Here you will find 15 crystals that contain lithium with their net spin moment per atom, mean nearest-neighbour distance and density, each value calculated using PBEsol as implemented in VASP.

| crystal | structure | net moment per atom (μB) | mean nearest-neighbour distance (Å) | density (g/cm³) |
|---|---|---|---|---|
| LiGd | CsCl type | 3.89 | 3.1918 | 5.446 |
| Li2Ce | cubic Laves | 0.61 | 3.0359 | 3.821 |
| Li6CoBi2 | P-62m | 0.10 | 2.7433 | 5.156 |
| CaLi9Co2 | P6/mmm | 0.23 | 2.6239 | 1.774 |
| LiMnTeSe | Cm | 0.00 | 2.5061 | 4.630 |
| LiVS2 | C2/m | 0.00 | 2.4105 | 3.503 |
| LiNdSO | P4/nmm | 0.75 | 2.3469 | 5.183 |
| LiFeS2 | P-3m1 | 0.00 | 2.3338 | 3.830 |
| Li2FeS3 | Cmc2_1 | 0.00 | 2.2153 | 2.508 |
| NaLiFe2F6 | Amm2 | 0.80 | 2.0716 | 3.979 |
| Li3NbV3O8 | C2/m | 0.12 | 2.0355 | 4.603 |
| Li4NbCo3O8 | R-3m | 0.62 | 2.0241 | 4.949 |
| LiCr4BiO8 | I-4m2 | 0.00 | 2.0072 | 5.913 |
| Li3Mn3SbO8 | C2/m | 0.20 | 1.9867 | 4.619 |
| Li2MnF6 | P-31c | 0.33 | 1.8653 | 3.278 |

There is no clear trend linking the density to the net spin moment per atom in this set.